We calculated the volumes per atom of 17 crystals that contain phosphorus with MACE-MPA-0 in MACE. The table reports the results. The formula alone fixes the mean atomic mass listed in the table.

<table>
<tr><th>crystal</th><th>structure</th><th>volume per atom (Å³)</th><th>mean atomic mass (u)</th></tr>
<tr><td>Li2Zn2AsP</td><td>P-4m2</td><td>16.82</td><td>41.76</td></tr>
<tr><td>AlGaAsP</td><td>Pmc2_1</td><td>22.21</td><td>50.65</td></tr>
<tr><td>Ga3AsP2</td><td>Cm</td><td>21.75</td><td>57.67</td></tr>
<tr><td>Ga2In2SbP3</td><td>Cmm2</td><td>25.84</td><td>72.97</td></tr>
<tr><td>AlGa7P8</td><td>P-4m2</td><td>20.87</td><td>47.68</td></tr>
<tr><td>Mo3P</td><td>I-42m</td><td>14.27</td><td>79.71</td></tr>
<tr><td>Al3GaAs2P2</td><td>Pm</td><td>22.17</td><td>45.31</td></tr>
<tr><td>Y3As2P</td><td>Immm</td><td>24.20</td><td>74.59</td></tr>
<tr><td>MoP</td><td>rock salt</td><td>14.84</td><td>63.46</td></tr>
<tr><td>Cs2AsPH4O8</td><td>Pm</td><td>16.00</td><td>31.48</td></tr>
<tr><td>TaNbAsP</td><td>Pmn2_1</td><td>16.49</td><td>94.94</td></tr>
<tr><td>CrPO4</td><td>Cmcm</td><td>10.82</td><td>24.49</td></tr>
<tr><td>CoNiAsP</td><td>Pmm2</td><td>13.16</td><td>55.88</td></tr>
<tr><td>AlGa2InP4</td><td>Cm</td><td>22.27</td><td>50.64</td></tr>
<tr><td>AlGaAsP</td><td>P-4m2</td><td>22.07</td><td>50.65</td></tr>
<tr><td>Nb4CoP</td><td>P4/mcc</td><td>15.79</td><td>76.92</td></tr>
<tr><td>AlInAsP</td><td>Pm</td><td>24.83</td><td>61.92</td></tr>
</table>

Within this set, knowing the mean atomic mass of a crystal says little about its volume per atom. Averaged over the 3 crystals that contain indium, the volume per atom is 24.31 Å³. For the remaining crystals the mean is 17.96 Å³. Among these crystals, Ga2In2SbP3 reaches the largest volume per atom. The crystal with the smallest volume per atom is CrPO4. These calculations say nothing about whether every crystal listed can be made. A few exist only on paper.